Band gaps for crystals of space group C222

Here we look at 9 crystals of space group C222. Their band gaps were calculated with r2SCAN, using VASP, and are collected in the table. A relaxation with PBE preceded these calculations and provided the crystal structures. Unlike the other columns, the mean atomic mass comes straight from the formula and not from the calculations.

```
crystal    mean atomic mass (u)  band gap (eV)
Si2CO6                     18.2          6.508
Ge2CO6                     28.1          3.788
ZrHfSi2O8                  37.8          4.123
Sn2CO6                     38.4          2.057
Ti2WMoSi8                  50.0          0.000
Fe2SeS                     55.7          0.000
GePb2O6                    64.8          1.050
Hf2TiWSi8                  67.8          0.000
Cr2MoGe6                   70.6          0.210
```

In the series Si2CO6 6.508 eV, Ge2CO6 3.788 eV, Sn2CO6 2.057 eV, only one element changes, and the band gap decreases every time it is replaced by the next heavier one. Crystals with a higher mean atomic mass mostly have a smaller band gap. Check GePb2O6 and Ti2WMoSi8 for yourself. GePb2O6 has the higher mean atomic mass (64.8 u, against 50.0 u for Ti2WMoSi8), yet its band gap (1.050 eV) is larger than that of Ti2WMoSi8 (0.000 eV). Of the crystals in the table, 5 contain oxygen. Their mean band gap is 3.505 eV, compared with 0.052 eV for all the others.

Keep in mind that these calculations cannot show whether every crystal listed can actually be made, and some are known only on paper.